Table of density and volume per atom for 11 crystals of three elements. The calculations were done in UPET with PET-OMat-S+D3(BJ). The column for mean atomic mass is just taken from the formula, no calculation involved.

```json
[
  {"crystal": "Li3BN2", "structure": "I4_1/amd", "mean atomic mass (u)": 9.9, "density (g/cm³)": 1.862, "volume per atom (Å³)": 8.87},
  {"crystal": "KNbO3", "structure": "R3m", "mean atomic mass (u)": 36.0, "density (g/cm³)": 4.480, "volume per atom (Å³)": 13.34},
  {"crystal": "In5As4P", "structure": "I-4m2", "mean atomic mass (u)": 90.5, "density (g/cm³)": 5.372, "volume per atom (Å³)": 27.96},
  {"crystal": "WTeS", "structure": "P-6m2", "mean atomic mass (u)": 114.5, "density (g/cm³)": 9.191, "volume per atom (Å³)": 20.69},
  {"crystal": "NaCO2", "structure": "P2_1/c", "mean atomic mass (u)": 16.7, "density (g/cm³)": 2.358, "volume per atom (Å³)": 11.80},
  {"crystal": "W2Te3Se", "structure": "P3m1", "mean atomic mass (u)": 138.2, "density (g/cm³)": 9.865, "volume per atom (Å³)": 23.27},
  {"crystal": "GaIn3Sb4", "structure": "Pmm2", "mean atomic mass (u)": 112.7, "density (g/cm³)": 5.605, "volume per atom (Å³)": 33.37},
  {"crystal": "Mg5ZnO6", "structure": "C2/m", "mean atomic mass (u)": 23.6, "density (g/cm³)": 4.146, "volume per atom (Å³)": 9.44},
  {"crystal": "AlGa5N6", "structure": "P31m", "mean atomic mass (u)": 38.3, "density (g/cm³)": 5.619, "volume per atom (Å³)": 11.32},
  {"crystal": "Re2MoSe4", "structure": "P1", "mean atomic mass (u)": 112.0, "density (g/cm³)": 9.033, "volume per atom (Å³)": 20.60},
  {"crystal": "AlBN2", "structure": "P-6m2", "mean atomic mass (u)": 16.5, "density (g/cm³)": 2.184, "volume per atom (Å³)": 12.51}
]
```

The volume per atom of GaIn3Sb4 is largest in the table at 33.37 Å³, while that of Li3BN2 is smallest at 8.87 Å³. Roughly speaking, mean atomic mass follows volume per atom: a larger volume per atom mostly goes with a higher mean atomic mass. Not every pair follows it. For In5As4P the volume per atom is 27.96 Å³ and for WTeS it is 20.69 Å³, but the mean atomic mass of In5As4P (90.5 u) is lower than that of WTeS (114.5 u). Splitting the table: the 3 crystals that contain nitrogen average 10.90 Å³ in volume per atom, the rest 20.06 Å³.